Crystals of space group Imma that contain nitrogen: calculated lattice parameter c, mean nearest-neighbour distance and band gap

The values below are lattice parameter c, mean nearest-neighbour distance and band gap of 6 crystals of space group Imma that contain nitrogen, computed with r2SCAN as implemented in the unnamed plane-wave code.

```
crystal	c (Å)	mean nearest-neighbour distance (Å)	band gap (eV)
VMoN	7.8141	2.0241	0.0
TiMoN	7.9952	2.0438	0.0
LaHfNO2	5.7917	2.1509	2.7
ScInN2	6.4668	2.2662	1.2
Si2GeN4	7.8973	1.8230	2.5
WMoN	8.1898	2.1161	0.0
```

Crystals with a larger band gap mostly have a smaller lattice parameter c, though not without exception. Compare Si2GeN4 and VMoN: the band gap is 2.5 eV for Si2GeN4 and 0.0 eV for VMoN, yet the lattice parameter c of Si2GeN4, 7.8973 Å, is larger than that of VMoN, 7.8141 Å. The 3 crystals that contain molybdenum have a mean lattice parameter c of 7.9997 Å, the others a mean of 6.7186 Å. Of all entries, WMoN has the largest lattice parameter c, 8.1898 Å, and LaHfNO2 the smallest, 5.7917 Å.